Below are the band gap and ionisation energy for 6 single layers. I computed every value with RPBE in GPAW. All geometries come from an earlier relaxation with rev-vdW-DF2.

| crystal | band gap (eV) | ionisation energy (eV) |
|---|---|---|
| WMoTe4 | 1.109 | 4.66 |
| MoO3 | 1.475 | 8.13 |
| MoTe2 | 1.094 | 4.76 |
| AsN | 1.911 | 5.00 |
| WS2 | 1.941 | 5.58 |
| PbO | 2.756 | 4.24 |

There is no clear trend linking the ionisation energy to the band gap across these rows. Of all rows, PbO shows the largest band gap, at 2.756 eV. The smallest band gap belongs to MoTe2, at 1.094 eV. Averaged over the 3 crystals that contain molybdenum, the band gap is 1.226 eV. For the rest it is 2.203 eV.